### A table of point defects in crystals that contain antimony with their distance to the site's neighbours and change in volume per atom

Using the unnamed code with PBEsol, the distance to the site's neighbours and change in volume per atom were calculated for each of 16 point defects in crystals that contain antimony, and the table records the results.

\begin{tabular}{lrrrr}
\hline
crystal & crystal structure & defect & mean distance to neighbours (Å) & change in volume (\%) \\
\hline
AlGaInSb2P & C222\_1 & Pb-doped, cell of 24 atoms & 2.924 & 2.885 \\
Ti2SbP & P6\_3/mmc & 12.5\% Cd & 2.887 & 0.046 \\
CdSbS2Br & C2/m & Bi-doped, cell of 30 atoms & 2.831 & 3.095 \\
NaCdSb & Pnma & Ga-doped, cell of 24 atoms & 2.807 & -0.511 \\
In6SbAsP4 & C222 & Pb-doped, cell of 24 atoms & 2.766 & 1.877 \\
Ga8In2Sb5As5 & Cm & Cd-doped, cell of 40 atoms & 2.703 & 0.644 \\
IrSb3 & Im-3 & Si-doped, cell of 32 atoms & 2.622 & -1.180 \\
SrPtSb & P-6m2 & 25\% Sn, +0.75\% biaxial strain in the (0001) plane & 2.620 & -0.208 \\
ZrHf2Ni4Sb4 & I-42m & Co-doped, cell of 44 atoms & 2.568 & -0.002 \\
AlIn3Sb3N & R3m & Se-doped, +1.2\% biaxial strain in the (0001) plane, cell of 32 atoms & 2.544 & 2.331 \\
Al6InSb7 & R3m & 14.3\% Si & 2.526 & -3.380 \\
CuSbS2 & Pnma & Ge-doped, cell of 32 atoms & 2.509 & 0.340 \\
Ga5SbAs4 & Cm & P-doped, cell of 30 atoms & 2.384 & -0.817 \\
FeSbO4 & Cmmm & F-doped, cell of 24 atoms & 2.173 & 1.701 \\
NbGa2SbO8 & Cm & Sn-doped, cell of 48 atoms & 2.064 & 2.260 \\
TaGa2SbO8 & Cmmm & Sn-doped, cell of 48 atoms & 2.056 & 1.793 \\
\hline
\end{tabular}

Reading down the column, we found the largest distance to the site's neighbours for Pb-doped AlGaInSb2P (2.924 Å) and the smallest distance to the site's neighbours for Sn-doped TaGa2SbO8 (2.056 Å). Knowing the change in volume per atom of a crystal in this set did not tell us much about its distance to the site's neighbours. Averaged over the 3 crystals that contain oxygen, the distance to the site's neighbours was 2.098 Å. The remaining crystals averaged 2.669 Å.